### Films that contain arsenic: band gap and electron affinity

Below are the band gap and electron affinity of 8 films that contain arsenic. All values come from PBEsol calculations run in CP2K 2026.2. Relaxation of the structures had been done with PBE before this step.

\begin{tabular}{lrrrr}
\hline
crystal & crystal structure & film & band gap (eV) & electron affinity (eV) \\
\hline
Al3Ga2As3P2(100) & Imm2 & 6.0 Å & 0.296 & 5.1 \\
AlGa2Sb2As(100) & Imm2 & 4.3 Å & 0.769 & 4.2 \\
Ga2InBiAs2(11-20) & P3m1 & 4.3 Å & 1.194 & 3.7 \\
PbAs2O6(11-20) & P-31m & 5.0 Å & 3.209 & 3.6 \\
AlGa4As5(100) & I-4 & 9.1 Å & 0.862 & 3.6 \\
In2AsP(110) & I-42d & 4.3 Å & 1.683 & 3.6 \\
NaMgAs(001) & P4/nmm & 21.6 Å & 0.863 & 2.2 \\
Na2PdAs2(100) & Cmcm & 6.0 Å & 0.213 & 2.2 \\
\hline
\end{tabular}

As far as this table goes, knowing the band gap says little about the electron affinity. Ranked by band gap, PbAs2O6(11-20) stands at the top with 3.209 eV and Na2PdAs2(100) at the bottom with 0.213 eV.